For 7 point defects in crystals that contain lanthanum the table gives maximum shift of a host atom and gap between filled and empty levels, each value calculated at the PBEsol level with Quantum ESPRESSO.

```
crystal    crystal structure                                      defect  max. shift of a host atom (Å)  gap between filled and empty levels (eV)
LaAgSO                P4/nmm          Ag-on-S antisite, cell of 32 atoms                           0.10                                      0.00
La2O3                  P-3m1           La interstitial, cell of 31 atoms                           0.29                                      0.00
La2CrFeO6                R-3                La vacancy, cell of 29 atoms                           0.19                                      0.00
LaY3N4                  Cmmm                La vacancy, cell of 31 atoms                           0.18                                      0.00
LaNbO4                  C2/c           Nb interstitial, cell of 25 atoms                           0.31                                      0.10
La4Se3O4                Amm2  Se vacancy (5-fold site), cell of 32 atoms                           1.32                                      1.11
LaYH6O6                  P-6            O interstitial, cell of 29 atoms                           1.16                                      3.97
```

The maximum shift of a host atom and the gap between filled and empty levels go the same way on the whole, in that the larger the one, the larger the other, as a rule rather than without fail. The tendency does not hold for every pair. The Se vacancy in La4Se3O4 has the larger maximum shift of a host atom (1.32 Å against 1.16 Å for the O interstitial in LaYH6O6), yet its gap between filled and empty levels of 1.11 eV is smaller than that of the O interstitial in LaYH6O6, at 3.97 eV. The Se vacancy in La4Se3O4 comes out with the largest maximum shift of a host atom in the table, 1.32 Å, while the Ag-on-S antisite in LaAgSO has the smallest, 0.10 Å.